**Crystals that contain mercury: effective electron mass, mean nearest-neighbour distance and effective hole mass**

This section reports effective electron mass, mean nearest-neighbour distance and effective hole mass of 15 crystals that contain mercury, computed with PBE in the unnamed plane-wave code. Unlike the other columns, the mean atomic mass is obtained from the formula and not computed.

| crystal | structure | electron mass (mₑ) | mean nearest-neighbour distance (Å) | mean atomic mass (u) | hole mass (mₑ) |
|---|---|---|---|---|---|
| Mg7HgSe2S6 | Cm | 0.25 | 2.488 | 45 | 0.720 |
| Mg3HgSeS3 | P3m1 | 0.18 | 2.501 | 56 | 0.451 |
| Mg3Zn2HgSe2S4 | Cm | 0.18 | 2.450 | 58 | 0.485 |
| MgZn4HgSe2S4 | Cm | 0.14 | 2.411 | 64 | 0.411 |
| Ca2CdHgS4 | P3m1 | 0.15 | 2.616 | 65 | 0.370 |
| Zn2CdHgS4 | P3m1 | 0.10 | 2.415 | 72 | 0.322 |
| SrHgO2 | Pnma | 0.32 | 2.308 | 80 | 0.552 |
| Cs2HgPdICl5 | I4mm | 0.84 | 2.697 | 88 | 0.641 |
| MgZnCdHgSe4 | Aem2 | 0.07 | 2.557 | 90 | 0.189 |
| MgZn3Cd2Hg2Se8 | Cm | 0.05 | 2.548 | 92 | 0.131 |
| ZnBe3Hg2Te6 | P3m1 | 0.09 | 2.558 | 105 | 0.223 |
| MgZn2HgTe4 | P-4m2 | 0.07 | 2.730 | 108 | 0.166 |
| Mg2ZnCd4HgTe8 | Imm2 | 0.06 | 2.792 | 112 | 0.157 |
| HgSnPb4S6 | P-3m1 | 0.17 | 2.933 | 112 | 0.310 |
| Hg2Pb2SeS3 | R3m | 0.19 | 2.695 | 124 | 0.682 |

The effective electron mass ranges from 0.05 mₑ for MgZn3Cd2Hg2Se8 to 0.84 mₑ for Cs2HgPdICl5. The effective hole mass and the effective electron mass broadly rise together: a larger effective hole mass usually comes with a larger effective electron mass.

A counterexample is Mg7HgSe2S6 against Cs2HgPdICl5: its effective hole mass is larger (0.720 mₑ against 0.641 mₑ), but its effective electron mass of 0.25 mₑ is smaller than the 0.84 mₑ of Cs2HgPdICl5. Averaged over the 8 crystals that contain zinc, the effective electron mass is 0.10 mₑ, against 0.30 mₑ for the remaining crystals.